The distance to the site's neighbours and change in volume per atom of point defects in crystals that contain lanthanum

Calculations with PET-OMat-S in UPET provided the distance to the site's neighbours and change in volume per atom of 20 point defects in crystals that contain lanthanum, which are listed in the table below.

```
crystal,crystal structure,defect,mean distance to neighbours (Å),change in volume (%)
LaYAl2O6,R32,"Cd-doped, cell of 40 atoms",2.2020,5.1
LaMnSi,P4/nmm,12.5% In,2.6933,3.3
LaVO4,P2_1/c,"Ta-doped, cell of 24 atoms",1.8790,1.6
LaB4C2,Amm2,"N-doped, cell of 28 atoms",1.9289,1.2
La3Ga2In3Tl,P3,"Cd-doped, cell of 27 atoms",3.2430,1.1
Ba2LaNbO6,C2/m,8.33% F,2.3725,1.0
La2CuAgSi2,P-6m2,"Cd-doped, cell of 24 atoms",2.5442,0.7
LaNi5,P6/mmm,3.33% Zn,2.4762,0.7
La3SnO3,C2/m,"Bi-doped, cell of 28 atoms",3.8712,0.5
LaFeNi4,P-6m2,4.17% Co,2.4508,0.0
La3Si2,P4/mbm,"As-doped, cell of 30 atoms",2.8863,0.0
Ba2LaTaO6,R-3,"W-doped, cell of 40 atoms",2.0132,0.0
La3Sn7,Cmmm,14.3% In,3.3516,-0.1
La3ScGe3,P-6m2,"Ti-doped, cell of 28 atoms",2.6066,-0.6
La2SO2,P-3m1,"Cd-doped, cell of 30 atoms",2.4897,-0.7
LaSO,Cmce,8.33% N,1.6452,-0.7
LaMg2Al3,P6/mmm,"Au-doped, cell of 36 atoms",2.7726,-1.0
La3Au3Bi4,I-43d,"Ge-doped, cell of 40 atoms",2.7016,-1.0
LaYNb2O8,C2,"H-doped, cell of 24 atoms",1.9357,-1.1
LaY3Se4,Pm-3m,"Zr-doped, cell of 32 atoms",2.7993,-2.3
```

The largest change in volume per atom in the table belongs to Cd-doped LaYAl2O6 (5.1 %), the smallest to Zr-doped LaY3Se4 (−2.3 %). No clear trend connects the change in volume per atom with the distance to the site's neighbours among these crystals.